Comparison of crystals with the rock-salt structure by calculated volume per atom and density

The table collects the calculated volume per atom and density of 13 crystals with the rock-salt structure, obtained with SevenNet-l3i5 as implemented in SevenNet 0.13.0. The mean atomic mass is not a result of the calculations but follows directly from the chemical formula.

| crystal | mean atomic mass (u) | volume per atom (Å³) | density (g/cm³) |
|---|---|---|---|
| LiF | 12.97 | 8.521 | 2.527 |
| GaP | 50.35 | 16.608 | 5.034 |
| PbO | 111.60 | 18.167 | 10.201 |
| AgBr | 93.89 | 25.066 | 6.220 |
| AlP | 28.98 | 15.859 | 3.034 |
| SnSb | 120.23 | 29.670 | 6.729 |
| NiO | 37.35 | 9.417 | 6.586 |
| MgTe | 75.95 | 26.676 | 4.728 |
| ScSe | 61.96 | 20.576 | 5.001 |
| CoO | 37.47 | 9.865 | 6.307 |
| InBi | 161.90 | 31.385 | 8.566 |
| MnS | 43.50 | 16.777 | 4.305 |
| TlBr | 142.14 | 38.575 | 6.119 |

Crystals with a larger volume per atom tend to have a higher mean atomic mass as well. The tendency does not hold for MgTe and PbO. With a volume per atom of 26.676 Å³, MgTe exceeds PbO (18.167 Å³), but its mean atomic mass, 75.95 u, is lower than that of PbO, 111.60 u. The largest volume per atom in the table is found for TlBr (38.575 Å³), and the smallest volume per atom for LiF (8.521 Å³).